Computed gap between filled and empty levels and distance to the site's neighbours for point defects in crystals that contain tantalum

Using PBEsol in VASP, we calculated the gap between filled and empty levels and distance to the site's neighbours of 11 point defects in crystals that contain tantalum, and the results are listed below.

| crystal | crystal structure | defect | gap between filled and empty levels (eV) | mean distance to neighbours (Å) |
|---|---|---|---|---|
| LaTa3O9 | C2/m | N-doped, cell of 26 atoms | 0.09 | 1.96 |
| Li2TaNbO6 | R3 | Ti-doped, cell of 40 atoms | 0.00 | 1.97 |
| TaAlO4 | P2/c | Mo-doped, cell of 24 atoms | 0.12 | 1.98 |
| KTaO3 | cubic perovskite | Nb-doped, cell of 40 atoms | 1.96 | 1.99 |
| Li7TaO6 | R3 | 16.7% N | 0.42 | 2.07 |
| Ta2Nb3VN6 | P3m1 | 5.56% O | 0.00 | 2.19 |
| YTaO4 | P2/c | 25% Hf | 0.03 | 2.20 |
| LiTaO3 | R3c | Ca-doped, cell of 40 atoms | 0.00 | 2.38 |
| TaNbO5 | P2/m | 10% As | 0.00 | 2.61 |
| TaAs | I4_1md | Sb-doped, cell of 36 atoms | 0.00 | 2.70 |
| K3TaO8 | I-42m | Rb-doped, cell of 24 atoms | 3.17 | 2.81 |

In this table, distance to the site's neighbours and gap between filled and empty levels show no clear relation to each other.